### Crystals of space group Pmma: formation energy and longitudinal speed of sound

For 7 crystals of space group Pmma I calculated the formation energy and longitudinal speed of sound with HSE06, using the unnamed code, and collected the results in the table below.

```
crystal,formation energy (eV/atom),longitudinal speed of sound (km/s)
CoW,0.510,5.309
ZrTaV4,-0.026,5.216
IrW,-0.330,5.511
VWB4,-0.414,7.957
TaMoN2,-0.676,7.228
TaVB4,-0.734,8.411
ZrTaN2,-1.440,7.040
```

Of all the entries, ZrTaN2 has the lowest formation energy (−1.440 eV/atom), while CoW has the highest (0.510 eV/atom). As a rough rule, crystals with a higher longitudinal speed of sound here tend to have a lower formation energy, though not in every case. For VWB4 and ZrTaN2, the longitudinal speed of sound is 7.957 km/s and 7.040 km/s, and the formation energy is −0.414 eV/atom and −1.440 eV/atom. Here the crystal with the higher longitudinal speed of sound has the higher formation energy, against the tendency. Among the 4 crystals that contain tantalum, the mean formation energy is −0.719 eV/atom. The remaining crystals give −0.078 eV/atom.